### Results for point defects in crystals that contain selenium: substitution energy and distance to the site's neighbours

The table below lists the substitution energy and distance to the site's neighbours of 8 point defects in crystals that contain selenium. I calculated all values with PET-MAD-S 1.6 in UPET.

```
crystal       crystal structure                             defect  substitution energy (eV)  mean distance to neighbours (Å)
ThBiSe                   P4/nmm         Lu-doped, cell of 24 atoms                     0.182                           3.2190
GeSb2Te3Se                    –  Br-doped, sheet, cell of 28 atoms                    −0.677                           2.9313
Al2GaInTeSe3                  –  Pb-doped, sheet, cell of 32 atoms                     1.688                           2.8642
Cu3AsSe4                  I-42m          I-doped, cell of 32 atoms                     0.324                           2.7351
TiPtTeSe3                     –  As-doped, sheet, cell of 36 atoms                     0.787                           2.5889
As2Se3                        –   S-doped, sheet, cell of 30 atoms                    −0.060                           2.4842
Cs2SiSe4                   C2/m         Ga-doped, cell of 28 atoms                     0.494                           2.4146
Cu3SbSe4                  I-42m         Mo-doped, cell of 32 atoms                    −0.430                           2.3868
```

The substitution energy and the distance to the site's neighbours do not appear to be related in any clear way here. I find the highest substitution energy for Pb-doped Al2GaInTeSe3 (1.688 eV) and the lowest for Br-doped GeSb2Te3Se (−0.677 eV). I treat the defects as neutral and take the pure elements as the source and sink of exchanged atoms.